Here are 12 point defects in crystals that contain arsenic. We calculated their defect formation energy, maximum gap near the Fermi level and maximum shift of a host atom with LDA, using VASP.

```
crystal,crystal structure,defect,defect formation energy (eV),max. gap near the Fermi level (eV),max. shift of a host atom (Å)
VCd2AsO7,Cm,"O vacancy (site 3 of 5), cell of 32 atoms",4.64,1.6,0.59
Al6As5P,P3m1,"Al vacancy (site 1 of 6), cell of 35 atoms",3.99,0.7,0.30
AlAs,wurtzite,"Al interstitial, cell of 49 atoms",3.73,0.9,0.11
AlInAsP,Pmm2,"Al interstitial, cell of 33 atoms",3.18,0.3,0.13
Al4GaAs5,Imm2,"Ga interstitial, cell of 31 atoms",2.75,1.0,0.18
GaInAsP,R3m,"As vacancy, +1.5% biaxial strain in the (0001) plane, cell of 27 atoms",1.97,0.5,0.52
Al3In2As3P2,R3m,"As-on-In antisite (next to 3 As and 1 P), cell of 30 atoms",1.57,0.4,0.09
AlBAs2,R3m,"As vacancy (next to 1 B), cell of 27 atoms",1.46,0.5,0.47
AlGa2AsP2,P3m1,"P-on-As antisite, cell of 24 atoms",-0.32,1.3,0.06
Al4AsP3,Amm2,"P-on-As antisite, −1.2% biaxial strain in the (001) plane, cell of 32 atoms",-0.35,1.1,0.06
Al2In2As3P,R3m,"O interstitial, cell of 33 atoms",-2.19,0.7,0.43
Al3As2P,P3m1,"O interstitial, cell of 37 atoms",-2.58,1.2,0.51
```

Here's a pair worth a look. Maximum shift of a host atom: 0.52 Å for the As vacancy in GaInAsP, 0.51 Å for the O interstitial in Al3As2P. Close. Defect formation energy: 1.97 eV and -2.58 eV. Not close. Compare the maximum shift of a host atom with the defect formation energy. There's no clear pattern in this table.

The defects are neutral. Their energies are for atoms exchanged with the pure elements.